Computed density and mean nearest-neighbour distance in crystals that contain zirconium

Calculations with PBEsol in GPAW give the density and mean nearest-neighbour distance of the 9 crystals that contain zirconium listed here. The mean atomic mass follows from the formula alone and does not come from the calculations.

```
crystal               density (g/cm³)  mean nearest-neighbour distance (Å)  mean atomic mass (u)
Zr3HfS8 (I-42m)                   4.9                               2.5052                  59.1
ZrHfS4 (Cmmm)                     4.9                               2.5027                  66.3
Zr3GeO8 (P2/m)                    5.5                               2.0036                  39.5
Zr2HfTi3Al2Ni (Amm2)              6.4                               2.6659                  68.6
ZrHfSi3Ge (C2)                    7.2                               2.6534                  71.1
ZrMoN2 (P4/mmm)                   8.3                               2.2046                  53.8
Zr2HfTiN4 (I-4m2)                 8.7                               2.2068                  58.1
Zr3Ru2WSi3 (Amm2)                 8.7                               2.5652                  82.7
ZrTa2IrSi4 (Pm)                  10.3                               2.4962                  94.7
```

The mean atomic mass generally follows the mean nearest-neighbour distance. A larger mean nearest-neighbour distance usually comes with a higher mean atomic mass, though not in every case. Zr2HfTi3Al2Ni and ZrTa2IrSi4 go against this tendency. The mean nearest-neighbour distance of Zr2HfTi3Al2Ni is larger (2.6659 Å against 2.4962 Å), while its mean atomic mass is lower: 68.6 u against 94.7 u.